This table covers 11 crystals of space group R3m. For each of them it gives the minimum optical phonon frequency and elastic constant C13. The values come from rigid-ion Morse calculations run in LAMMPS 22 Jul 2025.

| crystal | min. optical phonon at Γ (cm⁻¹) | C13 (GPa) |
|---|---|---|
| CaZnFe4O8 | 149 | 130 |
| MgZn3GeO6 | 60 | 129 |
| CaMgFe4O8 | 148 | 123 |
| MgZn6O7 | 41 | 102 |
| Mg2Zn3O5 | 54 | 95 |
| MgZnO2 | 112 | 93 |
| Sc2ZnO4 | 118 | 91 |
| MgSc2O4 | 125 | 86 |
| MgCoO2 | 72 | 80 |
| MgCo4O5 | 55 | 79 |
| CaZnO2 | 73 | 75 |

The highest elastic constant C13 in the table belongs to CaZnFe4O8, with 130 GPa. The lowest belongs to CaZnO2, with 75 GPa. The minimum optical phonon frequency and the elastic constant C13 show no clear relation in this table.